Minimum direct gaps of crystals that contain silver

Values: minimum direct gaps of 9 crystals that contain silver, obtained from PBE+D3(BJ) calculations run in GPAW. The crystal structures were relaxed beforehand with PBEsol. The mean atomic mass is not a calculated result but follows from the formula.

| crystal | structure | minimum direct gap (eV) | mean atomic mass (u) |
|---|---|---|---|
| Cs2AgSbBr6 | Fm-3m | 1.9 | 97.49 |
| CsAgO | I4/mmm | 1.5 | 85.59 |
| Ag3SbS3 | R3c | 1.0 | 77.36 |
| AgSbO2 | C2/m | 1.8 | 65.41 |
| Cs2AgSbF6 | Fm-3m | 3.1 | 60.94 |
| InAgGe2O6 | R-3 | 1.1 | 46.39 |
| LiAgSb2F12 | R-3m | 1.8 | 36.64 |
| AgNO3 | R-3c | 1.6 | 33.97 |
| NaLi2AgH8N4 | C2 | 2.9 | 13.05 |

In this table, minimum direct gap and mean atomic mass show no clear relation. For the 4 crystals that contain oxygen, the minimum direct gap averages 1.5 eV. For the others it averages 2.1 eV. The largest minimum direct gap belongs to Cs2AgSbF6 (3.1 eV), the smallest to Ag3SbS3 (1.0 eV).